**Computed density and volume per atom in a set of crystals that contain bismuth**

The table below lists density and volume per atom for 17 crystals that contain bismuth, calculated with LDA in GPAW.

<table>
<tr><th>crystal</th><th>structure</th><th>density (g/cm³)</th><th>volume per atom (Å³)</th></tr>
<tr><td>InBi</td><td>P4/nmm</td><td>9.48</td><td>28.36</td></tr>
<tr><td>Li9BiSb2</td><td>Immm</td><td>4.24</td><td>16.79</td></tr>
<tr><td>CsBi2</td><td>cubic Laves</td><td>8.48</td><td>35.94</td></tr>
<tr><td>LiMgBi</td><td>half-Heusler</td><td>5.39</td><td>24.68</td></tr>
<tr><td>ScBi</td><td>rock salt</td><td>8.33</td><td>25.30</td></tr>
<tr><td>GeBiSbS4</td><td>I-4m2</td><td>5.55</td><td>22.70</td></tr>
<tr><td>KTi2BiO6</td><td>Fm-3m</td><td>6.41</td><td>11.39</td></tr>
<tr><td>CoBiS3</td><td>P4mm</td><td>6.41</td><td>18.86</td></tr>
<tr><td>Bi2O3</td><td>Pn-3m</td><td>9.52</td><td>16.26</td></tr>
<tr><td>Bi4TeSeO4</td><td>Cmmm</td><td>9.92</td><td>18.52</td></tr>
<tr><td>GaBi</td><td>R-3m</td><td>9.37</td><td>24.68</td></tr>
<tr><td>Al2GaBi2P</td><td>Imm2</td><td>5.92</td><td>26.77</td></tr>
<tr><td>AuBi3</td><td>Cu3Au type</td><td>13.07</td><td>26.16</td></tr>
<tr><td>NiBiSe</td><td>P2_13</td><td>10.21</td><td>18.79</td></tr>
<tr><td>AuBi3</td><td>P4/mmm</td><td>11.70</td><td>29.24</td></tr>
<tr><td>GeBiSbTe4</td><td>I-4m2</td><td>7.04</td><td>30.79</td></tr>
<tr><td>KBi2</td><td>cubic Laves</td><td>7.61</td><td>33.26</td></tr>
</table>

Of all entries, CsBi2 has the largest volume per atom (35.94 Å³) and KTi2BiO6 the smallest (11.39 Å³). The values of the density and of the volume per atom appear unrelated in this table. Density depends on two quantities only, the mean atomic mass and the volume per atom. Their ratio, in u/Å³, times 1.6605 gives g/cm³. The density of InBi is 9.48 g/cm³ and that of Bi2O3 is 9.52 g/cm³, almost equal. Their volume per atom, however, differs clearly: 28.36 Å³ against 16.26 Å³. A mean volume per atom of 15.39 Å³ is found for the 3 crystals that contain oxygen, and one of 25.88 Å³ for the others.

It is known that LDA slightly underestimates volumes, so the densities obtained are slightly overestimated.